Below are 14 point defects in crystals that contain arsenic. For each one the outward shift of the neighbours and maximum shift of a host atom were calculated with GFN1-xTB, using tblite.

| crystal | crystal structure | defect | mean outward shift of neighbours (Å) | max. shift of a host atom (Å) |
|---|---|---|---|---|
| In2AsP | I-42d | P-on-As antisite, cell of 32 atoms | -0.045 | 0.05 |
| GaAlAs2 | Cm | As-on-Ga antisite (site 3 of 3), cell of 36 atoms | 0.059 | 0.45 |
| Ga5SbAs4 | Cm | As-on-Ga antisite (site 5 of 5), cell of 30 atoms | 0.080 | 0.38 |
| InAs | wurtzite | In vacancy, −3% biaxial strain in the (0001) plane, cell of 35 atoms | -0.700 | 0.98 |
| GaAs | NiAs type | As-on-Ga antisite, cell of 36 atoms | -0.031 | 0.06 |
| Al2Ga2SbAs3 | Amm2 | As-on-Sb antisite, cell of 48 atoms | -0.150 | 0.18 |
| Al3BAs2P2 | P3m1 | As-on-Al antisite (next to 4 As), cell of 32 atoms | 0.228 | 0.32 |
| Ga3AlAs4 | Pm | Al vacancy (site 2 of 2), cell of 31 atoms | -0.078 | 0.11 |
| AlGa2As3 | Cmc2_1 | Al vacancy, cell of 23 atoms | -0.082 | 0.12 |
| Ga2AsP | R3m | As vacancy, cell of 27 atoms | -0.287 | 0.53 |
| In7As2P5 | Imm2 | P-on-As antisite, cell of 28 atoms | -0.046 | 0.05 |
| Al4As3P | Cm | P-on-As antisite (site 2 of 4), cell of 32 atoms | -0.053 | 0.06 |
| Al3GaAsP3 | Pmm2 | As-on-P antisite (site 1 of 3), cell of 32 atoms | 0.047 | 0.05 |
| Al5As3P2 | Imm2 | P-on-As antisite (site 1 of 2), cell of 30 atoms | -0.054 | 0.06 |

In this table, knowing the outward shift of the neighbours does not tell us much about the maximum shift of a host atom.